**Calculated mean nearest-neighbour distance and minimum direct gap of sheets that contain gallium**

Below are 9 sheets that contain gallium with their mean nearest-neighbour distance and minimum direct gap, as calculated in GPAW with PBE+D3.

```json
[
  {"crystal": "GaTe", "form": "turned 180°, Te over Ga", "mean nearest-neighbour distance (Å)": 2.57, "minimum direct gap (eV)": 1.20},
  {"crystal": "GaInTe2", "form": "single layer", "mean nearest-neighbour distance (Å)": 2.70, "minimum direct gap (eV)": 1.35},
  {"crystal": "GaInS2", "form": "single layer", "mean nearest-neighbour distance (Å)": 2.45, "minimum direct gap (eV)": 1.99},
  {"crystal": "AlGaTe2", "form": "2 layers", "mean nearest-neighbour distance (Å)": 2.59, "minimum direct gap (eV)": 1.66},
  {"crystal": "GaSe", "form": "single layer", "mean nearest-neighbour distance (Å)": 2.47, "minimum direct gap (eV)": 2.01},
  {"crystal": "GaS", "form": "2 layers", "mean nearest-neighbour distance (Å)": 2.36, "minimum direct gap (eV)": 2.07},
  {"crystal": "GaN", "form": "single layer", "mean nearest-neighbour distance (Å)": 1.89, "minimum direct gap (eV)": 2.39},
  {"crystal": "Ga2SeS", "form": "single layer", "mean nearest-neighbour distance (Å)": 2.43, "minimum direct gap (eV)": 2.22},
  {"crystal": "GaInSeS", "form": "3 layers", "mean nearest-neighbour distance (Å)": 2.51, "minimum direct gap (eV)": 0.80}
]
```

On the whole, the minimum direct gap and the mean nearest-neighbour distance move in opposite directions: a larger minimum direct gap tends to come with a smaller mean nearest-neighbour distance. GaInTe2 and GaInSeS go the other way. Although the minimum direct gap of GaInTe2 (1.35 eV) is larger than that of GaInSeS (0.80 eV), the mean nearest-neighbour distance of GaInTe2 (2.70 Å) is larger than that of GaInSeS (2.51 Å). Of all crystals in the table, GaN has the largest minimum direct gap (2.39 eV) and GaInSeS the smallest minimum direct gap (0.80 eV). The mean minimum direct gap is 1.38 eV for the 3 crystals that contain indium and 1.93 eV for all other crystals in the table.